The table lists the mean nearest-neighbour distance, electron affinity, ionisation energy and surface energy of 8 films with (100) faces, calculated with PBE in the unnamed code.

| crystal | crystal structure | film | mean nearest-neighbour distance (Å) | electron affinity (eV) | ionisation energy (eV) | surface energy (J/m²) |
|---|---|---|---|---|---|---|
| SrCaTi2O6(100) | I-42m | 5.5 Å | 1.9605 | 2.4 | 5.579 | 0.7 |
| Ba2PdO3(100) | Immm | 3.9 Å | 2.2127 | 1.3 | 1.736 | 0.6 |
| La4S3N2(100) | Pnnm | 6.8 Å | 2.5171 | 3.2 | 4.751 | 0.7 |
| CdSO4(100) | Pmn2_1 | 9.9 Å | 1.6215 | 4.8 | 7.593 | 0.3 |
| CO2(100) | P4_12_12 | 10.2 Å | 1.3231 | 4.2 | 9.342 | -0.8 |
| BaZrO3(100) | I4/mcm | 11.9 Å | 2.1679 | 2.3 | 5.858 | 1.1 |
| LiLaTiO4(100) | P4/nmm | 9.4 Å | 2.0225 | 2.7 | 4.959 | 0.8 |
| SiO2(100) | rutile | 10.6 Å | 1.7491 | 4.0 | 8.554 | 1.0 |

Crystals with a larger mean nearest-neighbour distance generally have a lower ionisation energy, though not without exception. The tendency does not hold for La4S3N2(100) and Ba2PdO3(100). Although La4S3N2(100) has a larger mean nearest-neighbour distance (2.5171 Å, against 2.2127 Å for Ba2PdO3(100)), its ionisation energy of 4.751 eV is higher than the 1.736 eV of Ba2PdO3(100). Of the crystals listed, CO2(100) has the highest ionisation energy (9.342 eV) and Ba2PdO3(100) the lowest (1.736 eV).